The table below lists the mean nearest-neighbour distance, band gap and density of 10 crystals of space group R3m. I calculate all values with PBEsol in ABINIT.

| crystal | mean nearest-neighbour distance (Å) | band gap (eV) | density (g/cm³) |
|---|---|---|---|
| AlInBi2 | 2.79 | 0.0 | 6.65 |
| Tl3SbS3 | 2.69 | 1.1 | 7.38 |
| AlGaSbAs | 2.51 | 0.4 | 4.74 |
| ZnCdSe2 | 2.49 | 0.6 | 5.54 |
| AlBP2 | 2.08 | 0.3 | 2.62 |
| GaBP2 | 2.07 | 0.3 | 3.77 |
| BaSrTi2O6 | 2.06 | 2.1 | 5.65 |
| HfSiC2 | 1.96 | 1.2 | 7.38 |
| Si3GeSn2N8 | 1.92 | 1.4 | 5.90 |
| KHO | 1.49 | 3.5 | 2.13 |

AlInBi2 has the largest mean nearest-neighbour distance in the table, 2.79 Å, and KHO the smallest, 1.49 Å. The band gap and the mean nearest-neighbour distance mostly run against each other. A larger band gap usually comes with a smaller mean nearest-neighbour distance. Tl3SbS3 and GaBP2 go against this: Tl3SbS3 has the larger band gap (1.1 eV against 0.3 eV), yet its mean nearest-neighbour distance is larger, 2.69 Å against 2.07 Å.